Static permittivity, maximum zone-centre phonon frequency without LO shift and band gap of crystals that contain sodium

The static permittivity, maximum zone-centre phonon frequency without LO shift and band gap of 9 crystals that contain sodium were calculated with PBEsol in VASP and are listed below.

```
crystal,structure,static relative permittivity,"max. phonon at Γ, no LO shift (cm⁻¹)",band gap (eV)
Na5Br2Cl3,C2/m,6.39,187.67,4.48
KNaGeF6,F-43m,5.25,606.24,5.95
KNa2CuO2,I4mm,9.16,624.79,1.52
NaSbF6,Fm-3m,3.43,649.03,5.02
NaIO3,P2_13,8.54,773.11,3.80
Na2GeO3,Cmc2_1,6.13,773.66,3.04
NaTi2BiO6,P4mm,51.17,790.01,2.37
NaHgAs3O6,R3,12.38,820.85,1.52
NaBH4,P4_2/nmc,6.60,2409.94,6.00
```

The highest static permittivity belongs to NaTi2BiO6, at 51.17. The lowest belongs to NaSbF6, at 3.43. The static permittivity tends to be lower where the band gap is larger. Counterexample: NaBH4 and NaSbF6. Band gap: 6.00 eV and 5.02 eV. Static permittivity: 6.60 and 3.43. So NaBH4 has the larger band gap and yet the higher static permittivity.